### Maximum shift of a host atom and outward shift of the neighbours in point defects in crystals that contain sulfur, calculated values

We tabulate the maximum shift of a host atom and outward shift of the neighbours for 9 point defects in crystals that contain sulfur. Every entry was calculated. The method is MACE-MPA-0, and the program is MACE 0.3.16.

```
crystal     crystal structure                                                                  defect  max. shift of a host atom (Å)  mean outward shift of neighbours (Å)
CsSb2S4                   P-1                              Sb vacancy (site 2 of 2), cell of 27 atoms                          1.248                                  0.28
Zn3Cd3SeS5               P3m1                       Zn-on-Cd antisite (site 3 of 3), cell of 36 atoms                          0.176                                 -0.16
Y2ZnS4                 spinel                                      Y-on-Zn antisite, cell of 28 atoms                          0.161                                  0.16
Cu3SbS4                 I-42m                                      Cu-on-S antisite, cell of 32 atoms                          0.435                                  0.17
Na2TiCuS4               P-6m2                                            Cu vacancy, cell of 31 atoms                          0.160                                  0.16
Cd6TeSe4S                P3m1                              Cd vacancy (site 6 of 6), cell of 35 atoms                          0.198                                 -0.11
TaS2                        –                               S-on-Ta antisite, sheet, cell of 36 atoms                          0.131                                 -0.10
La2SO2                   C2/m  O vacancy, +1.2% biaxial strain in the (10-10) plane, cell of 29 atoms                          0.211                                  0.16
NiH2SO5                  C2/c                                      S-on-Ni antisite, cell of 36 atoms                          0.536                                  0.17
```

Of all crystals here, the Sb vacancy in CsSb2S4 has the largest outward shift of the neighbours. Its value is 0.28 Å. The smallest outward shift of the neighbours is that of the Zn-on-Cd antisite in Zn3Cd3SeS5, at -0.16 Å. Crystals with a larger outward shift of the neighbours mostly have a larger maximum shift of a host atom as well. This is a tendency, not a strict rule. An exception: the Cu vacancy in Na2TiCuS4 has an outward shift of the neighbours of 0.16 Å, above the -0.11 Å of the Cd vacancy in Cd6TeSe4S. Its maximum shift of a host atom, 0.160 Å, is smaller than the 0.198 Å of the Cd vacancy in Cd6TeSe4S.